I ran RPBE calculations in ABINIT for 10 crystals that contain oxygen, and the table gives the resulting minimum direct gaps. I used structures that had been relaxed beforehand with PBE. Unlike the other columns, the mean atomic mass came from the formula alone.

```
crystal    structure  minimum direct gap (eV)  mean atomic mass (u)
ZrSiO4          P2_1                    4.832                  30.6
Hf2GeO6           C2                    4.708                  58.4
YAlO3       P6_3/mmc                    4.039                  32.8
Sr2ZrHfO6       I4/m                    3.986                  54.1
SiGeO4          Cmmm                    2.753                  27.5
LiNbO3          R-3c                    2.656                  29.6
AlGaCu2O4      P-3m1                    1.942                  36.0
ZrSiO4          Cmmm                    1.466                  30.6
TiGeO4          Cmmm                    1.286                  30.7
LiBiO3          R-3c                    0.625                  52.8
```

I could not see any clear link between the minimum direct gap and the mean atomic mass in these results. ZrSiO4 (P2_1) had the largest minimum direct gap in the table (4.832 eV), and LiBiO3 had the smallest minimum direct gap (0.625 eV).